## Computed band gap and formation energy for a set of crystals of space group Cm

The table below lists the band gap and formation energy of 14 crystals of space group Cm, all calculated with r2SCAN+D3(BJ) in GPAW.

```
crystal,band gap (eV),formation energy (eV/atom)
ZrHfTeSeS2,0.00,-1.585
ZrHfTiTe2Se4,0.00,-1.293
ScB7N8,1.45,-1.200
WMo3S8,0.99,-1.059
TaMo3TeS7,0.00,-1.022
TaW3TeS7,0.00,-0.953
NbW3Se4S4,0.00,-0.896
Al4Se3S,1.58,-0.872
HfSn2Se4S2,0.62,-0.835
Al8Te2Se3S3,1.46,-0.771
TiPt2Se4S2,0.61,-0.735
BiSb3Te3S3,0.26,-0.280
Bi2Te2Se,0.54,-0.237
InB3P2N2,0.00,-0.172
```

In this table, band gap and formation energy show no clear relation.